Results for crystals that contain arsenic: formation energy and mean nearest-neighbour distance

This page collects calculated formation energy and mean nearest-neighbour distance for 7 crystals that contain arsenic. The calculations used PET-OMAD-S as implemented in UPET 0.3.1. The mean atomic mass is not a calculated result. It follows from the formula.

```
crystal	structure	formation energy (eV/atom)	mean atomic mass (u)	mean nearest-neighbour distance (Å)
Al3InAs2P2	Fmm2	-0.42	50.9	2.4171
Al3GaAs2P2	P3m1	-0.46	45.3	2.3957
AlIn3As2N2	Pm	-0.18	68.7	2.1857
Ga2InAs2P	I-4m2	-0.27	72.5	2.4514
TaAgAs2	R-3m	-0.04	109.7	2.6882
In2AsN	R3m	0.12	79.6	2.2910
Al3InAs3P	Pm	-0.38	56.4	2.4431
```

The formation energy is highest for In2AsN and lowest for Al3GaAs2P2, with values of 0.12 eV/atom and -0.46 eV/atom. The mean atomic mass and the formation energy tend to rise together: where the mean atomic mass is higher, the formation energy is usually higher. Compare Ga2InAs2P and AlIn3As2N2: the mean atomic mass of Ga2InAs2P is higher (72.5 u against 68.7 u), while its formation energy of -0.27 eV/atom is lower than the -0.18 eV/atom of AlIn3As2N2.